Computed density and volume per atom for crystals that contain lithium

The table lists density and volume per atom for 7 crystals that contain lithium. We compute all values with SCAN0 in VASP.

| crystal | structure | density (g/cm³) | volume per atom (Å³) |
|---|---|---|---|
| LiAgS | half-Heusler | 4.652 | 17.47 |
| LiAgSe | half-Heusler | 5.564 | 19.28 |
| LiAgTe | half-Heusler | 5.992 | 22.39 |
| Li2AgPSe4 | I-42m | 4.261 | 22.83 |
| Li2GeTe3 | Imm2 | 4.356 | 29.81 |
| Li2SnTe3 | Imm2 | 4.444 | 32.09 |
| LiPbBr3 | cubic perovskite | 3.735 | 40.35 |

Among these crystals, LiPbBr3 shows the largest volume per atom (40.35 Å³), while LiAgS shows the smallest (17.47 Å³). The table shows the density mostly running against the volume per atom: larger volume per atom, lower density. LiAgTe and LiAgS do not fit the tendency. With the larger volume per atom (22.39 Å³ against 17.47 Å³), LiAgTe still has the higher density (5.992 g/cm³ against 4.652 g/cm³). The comparison of LiAgTe and LiAgS follows from the atomic masses. The atoms of LiAgTe average 80.8 u, those of LiAgS only 49.0 u. With density given by mean atomic mass over volume per atom, LiAgTe ends up denser even though its volume per atom is larger.